## Calculated values for crystals that contain oxygen: density and volume per atom

Collected below are the density and volume per atom of 14 crystals that contain oxygen, obtained from SevenNet-l3i5+D3(BJ) calculations carried out with SevenNet. Only the mean atomic mass is independent of the calculations. It is obtained from the formula of each crystal.

| crystal | mean atomic mass (u) | density (g/cm³) | volume per atom (Å³) |
|---|---|---|---|
| HfTiO4 (Cmmm) | 48.4 | 7.0 | 11.54 |
| CdO (zinc blende) | 64.2 | 6.4 | 16.78 |
| CaTi2PbO6 (I-42m) | 43.9 | 6.2 | 11.74 |
| Zr3HfO8 (Immm) | 48.3 | 6.2 | 13.00 |
| MgHfO3 (P4mm) | 50.2 | 6.1 | 13.64 |
| ZrO2 (fluorite) | 41.1 | 6.1 | 11.19 |
| ScAlIn2O6 (R3) | 39.8 | 5.8 | 11.38 |
| AlInO3 (P6_3/mmc) | 38.0 | 5.7 | 11.08 |
| Sr2ZrTiO6 (Pmm2) | 41.0 | 5.1 | 13.49 |
| YAlO3 (R32) | 32.8 | 4.8 | 11.45 |
| Al3InO6 (Cm) | 29.2 | 4.5 | 10.66 |
| CaZrO3 (I4/mcm) | 35.9 | 4.5 | 13.37 |
| MgSnO2 (Imma) | 43.8 | 4.4 | 16.65 |
| SnSiO4 (F-43m) | 35.1 | 2.6 | 22.61 |

Of the crystals listed, HfTiO4 has the highest density, at 7.0 g/cm³, and SnSiO4 the lowest, at 2.6 g/cm³. Broadly speaking, mean atomic mass and density move together: the crystals whose mean atomic mass is higher mostly show a higher density. A comparison of MgSnO2 with AlInO3 runs the other way. With 43.8 u against 38.0 u, the mean atomic mass of MgSnO2 is higher, while its density, 4.4 g/cm³ against 5.7 g/cm³, is lower. Heavier atoms would by themselves make MgSnO2 denser than AlInO3. The volume per atom, however, is 16.65 Å³ for MgSnO2 and only 11.08 Å³ for AlInO3, and because density is mass over volume per atom, the larger volume gives MgSnO2 the lower density.

Some of the crystals considered here exist only on paper. The calculations say nothing about whether each can be made.